Calculated minimum direct gap and effective hole mass of crystals that contain sulfur

The minimum direct gap and effective hole mass of the 7 crystals that contain sulfur in the following table are calculated values, obtained with r2SCAN as implemented in VASP 6.6.1. Before these calculations, all structures were relaxed with PBE. The mean atomic mass is fixed by the formula of each crystal and is therefore not a calculated quantity.

```
crystal,structure,minimum direct gap (eV),mean atomic mass (u),hole mass (mₑ)
AuSbS2,C2/c,1.7,95.7,1.311
RuS2,Pa-3,1.0,55.1,0.975
CaTiSO2,P3m1,2.2,30.4,0.815
Mg3Cd3SeS5,P3m1,2.1,54.1,0.608
Al2CS,R3m,2.2,24.5,0.494
YTlSeS,R3m,2.7,101.1,0.327
LuTlSeS,R3m,2.7,122.6,0.319
```

There is a general tendency for the effective hole mass to be smaller in crystals whose minimum direct gap is larger. This is not without exceptions. AuSbS2, whose minimum direct gap of 1.7 eV is larger than that of RuS2 (1.0 eV), has an effective hole mass of 1.311 mₑ, which is larger than the 0.975 mₑ of RuS2. Among the 3 crystals that contain selenium, the effective hole mass averages 0.418 mₑ, whereas the others give a mean of 0.899 mₑ.